The table below holds the maximum zone-centre phonon frequency without LO shift and mean nearest-neighbour distance of 17 crystals of two elements, obtained from LDA calculations performed in SIESTA 5.4.2.

```json
[
  {"crystal": "BN", "structure": "P6_3/mmc", "max. phonon at Γ, no LO shift (cm⁻¹)": 1423.44, "mean nearest-neighbour distance (Å)": 1.446},
  {"crystal": "TaN", "structure": "NiAs type", "max. phonon at Γ, no LO shift (cm⁻¹)": 694.04, "mean nearest-neighbour distance (Å)": 2.182},
  {"crystal": "MoC", "structure": "WC type", "max. phonon at Γ, no LO shift (cm⁻¹)": 631.94, "mean nearest-neighbour distance (Å)": 2.174},
  {"crystal": "ZnF2", "structure": "rutile", "max. phonon at Γ, no LO shift (cm⁻¹)": 545.72, "mean nearest-neighbour distance (Å)": 1.984},
  {"crystal": "SnO2", "structure": "CdI2 type", "max. phonon at Γ, no LO shift (cm⁻¹)": 495.63, "mean nearest-neighbour distance (Å)": 2.102},
  {"crystal": "FeSi", "structure": "P2_13", "max. phonon at Γ, no LO shift (cm⁻¹)": 489.92, "mean nearest-neighbour distance (Å)": 2.244},
  {"crystal": "ZrB", "structure": "rock salt", "max. phonon at Γ, no LO shift (cm⁻¹)": 457.57, "mean nearest-neighbour distance (Å)": 2.417},
  {"crystal": "AlAs", "structure": "wurtzite", "max. phonon at Γ, no LO shift (cm⁻¹)": 366.29, "mean nearest-neighbour distance (Å)": 2.447},
  {"crystal": "MgS", "structure": "wurtzite", "max. phonon at Γ, no LO shift (cm⁻¹)": 345.56, "mean nearest-neighbour distance (Å)": 2.439},
  {"crystal": "PtRu3", "structure": "P-6m2", "max. phonon at Γ, no LO shift (cm⁻¹)": 293.76, "mean nearest-neighbour distance (Å)": 2.608},
  {"crystal": "Ge3Sn", "structure": "Cmcm", "max. phonon at Γ, no LO shift (cm⁻¹)": 270.43, "mean nearest-neighbour distance (Å)": 2.495},
  {"crystal": "TaSe2", "structure": "CdI2 type", "max. phonon at Γ, no LO shift (cm⁻¹)": 269.48, "mean nearest-neighbour distance (Å)": 2.577},
  {"crystal": "SrRh2", "structure": "cubic Laves", "max. phonon at Γ, no LO shift (cm⁻¹)": 247.97, "mean nearest-neighbour distance (Å)": 2.829},
  {"crystal": "BaGe2", "structure": "CdI2 type", "max. phonon at Γ, no LO shift (cm⁻¹)": 215.97, "mean nearest-neighbour distance (Å)": 2.818},
  {"crystal": "YIn3", "structure": "Cu3Au type", "max. phonon at Γ, no LO shift (cm⁻¹)": 173.65, "mean nearest-neighbour distance (Å)": 3.192},
  {"crystal": "Au3Sn", "structure": "P-6m2", "max. phonon at Γ, no LO shift (cm⁻¹)": 154.21, "mean nearest-neighbour distance (Å)": 2.883},
  {"crystal": "TaPd", "structure": "CsCl type", "max. phonon at Γ, no LO shift (cm⁻¹)": 102.56, "mean nearest-neighbour distance (Å)": 2.741}
]
```

A larger mean nearest-neighbour distance mostly goes with a lower maximum zone-centre phonon frequency without LO shift. Compared with ZnF2, TaN has a larger mean nearest-neighbour distance, 2.182 Å against 1.984 Å, and nevertheless a higher maximum zone-centre phonon frequency without LO shift, 694.04 cm⁻¹ against 545.72 cm⁻¹. SrRh2 and TaPd break the trend as well: the mean nearest-neighbour distance of SrRh2 is larger (2.829 Å against 2.741 Å), while its maximum zone-centre phonon frequency without LO shift is higher (247.97 cm⁻¹ against 102.56 cm⁻¹). The maximum zone-centre phonon frequency without LO shift spans from 102.56 cm⁻¹ for TaPd to 1423.44 cm⁻¹ for BN.